Computed Young's modulus, maximum zone-centre phonon frequency without LO shift, volume per atom and minimum optical phonon frequency for a set of crystals that contain sulfur

Using UPET with PET-OMat-S, we calculated the Young's modulus, maximum zone-centre phonon frequency without LO shift, volume per atom and minimum optical phonon frequency of 16 crystals that contain sulfur. The table summarizes the values.

```json
[
  {"crystal": "K6InAuS4 (R-3)", "Young's modulus (GPa)": 16.4, "max. phonon at Γ, no LO shift (cm⁻¹)": 300.54, "volume per atom (Å³)": 35.071, "min. optical phonon at Γ (cm⁻¹)": -79},
  {"crystal": "Mg3HgTe3S (Pmm2)", "Young's modulus (GPa)": 34.1, "max. phonon at Γ, no LO shift (cm⁻¹)": 328.48, "volume per atom (Å³)": 32.199, "min. optical phonon at Γ (cm⁻¹)": 19},
  {"crystal": "Hg5TeSe2S2 (I-4m2)", "Young's modulus (GPa)": 37.9, "max. phonon at Γ, no LO shift (cm⁻¹)": 224.32, "volume per atom (Å³)": 30.380, "min. optical phonon at Γ (cm⁻¹)": 16},
  {"crystal": "Cd4TeSeS2 (P3m1)", "Young's modulus (GPa)": 40.3, "max. phonon at Γ, no LO shift (cm⁻¹)": 270.33, "volume per atom (Å³)": 29.489, "min. optical phonon at Γ (cm⁻¹)": 26},
  {"crystal": "Hg6TeS5 (P3m1)", "Young's modulus (GPa)": 40.1, "max. phonon at Γ, no LO shift (cm⁻¹)": 267.16, "volume per atom (Å³)": 28.496, "min. optical phonon at Γ (cm⁻¹)": 16},
  {"crystal": "Cd4Te3S (Pm-3m)", "Young's modulus (GPa)": 59.8, "max. phonon at Γ, no LO shift (cm⁻¹)": 128.52, "volume per atom (Å³)": 27.026, "min. optical phonon at Γ (cm⁻¹)": -85},
  {"crystal": "Mg5TeSe2S2 (R3m)", "Young's modulus (GPa)": 41.9, "max. phonon at Γ, no LO shift (cm⁻¹)": 374.48, "volume per atom (Å³)": 26.704, "min. optical phonon at Γ (cm⁻¹)": 32},
  {"crystal": "BaCa2S3 (P-3m1)", "Young's modulus (GPa)": 78.6, "max. phonon at Γ, no LO shift (cm⁻¹)": 289.52, "volume per atom (Å³)": 26.554, "min. optical phonon at Γ (cm⁻¹)": 83},
  {"crystal": "Zn2Cd2TeSeS2 (Amm2)", "Young's modulus (GPa)": 54.2, "max. phonon at Γ, no LO shift (cm⁻¹)": 253.29, "volume per atom (Å³)": 26.242, "min. optical phonon at Γ (cm⁻¹)": 41},
  {"crystal": "MgPb2Se2S (P-3m1)", "Young's modulus (GPa)": 66.7, "max. phonon at Γ, no LO shift (cm⁻¹)": 246.43, "volume per atom (Å³)": 25.944, "min. optical phonon at Γ (cm⁻¹)": 44},
  {"crystal": "SiGeS4 (I-4)", "Young's modulus (GPa)": 38.9, "max. phonon at Γ, no LO shift (cm⁻¹)": 507.85, "volume per atom (Å³)": 24.457, "min. optical phonon at Γ (cm⁻¹)": 96},
  {"crystal": "MnCdS2 (Cm)", "Young's modulus (GPa)": 43.3, "max. phonon at Γ, no LO shift (cm⁻¹)": 289.41, "volume per atom (Å³)": 24.024, "min. optical phonon at Γ (cm⁻¹)": 41},
  {"crystal": "CdCuS2 (P-4m2)", "Young's modulus (GPa)": 39.1, "max. phonon at Γ, no LO shift (cm⁻¹)": 281.33, "volume per atom (Å³)": 21.566, "min. optical phonon at Γ (cm⁻¹)": 70},
  {"crystal": "Be3Hg2Se3S2 (R3m)", "Young's modulus (GPa)": 75.7, "max. phonon at Γ, no LO shift (cm⁻¹)": 583.85, "volume per atom (Å³)": 20.823, "min. optical phonon at Γ (cm⁻¹)": 23},
  {"crystal": "Nb5S4 (I4/m)", "Young's modulus (GPa)": 194.5, "max. phonon at Γ, no LO shift (cm⁻¹)": 361.26, "volume per atom (Å³)": 17.529, "min. optical phonon at Γ (cm⁻¹)": 134},
  {"crystal": "Ti6SeS5 (P-6m2)", "Young's modulus (GPa)": 234.0, "max. phonon at Γ, no LO shift (cm⁻¹)": 373.86, "volume per atom (Å³)": 15.167, "min. optical phonon at Γ (cm⁻¹)": 89}
]
```

In most cases, a larger volume per atom goes together with a lower Young's modulus. One exception: Cd4Te3S has a larger volume per atom than CdCuS2 (27.026 Å³ against 21.566 Å³), while the Young's modulus of Cd4Te3S is higher (59.8 GPa against 39.1 GPa).

In the comparison of Mg5TeSe2S2 with SiGeS4, the tendency is broken as well. The volume per atom is 26.704 Å³ for Mg5TeSe2S2 and 24.457 Å³ for SiGeS4, so Mg5TeSe2S2 has the larger volume per atom. The Young's modulus of Mg5TeSe2S2 is still higher, with 41.9 GPa against 38.9 GPa. The highest Young's modulus in the table belongs to Ti6SeS5 (234.0 GPa), and the lowest belongs to K6InAuS4 (16.4 GPa). A negative entry among the phonon frequencies should be read as an imaginary frequency. It indicates that the structure is not stable in this form.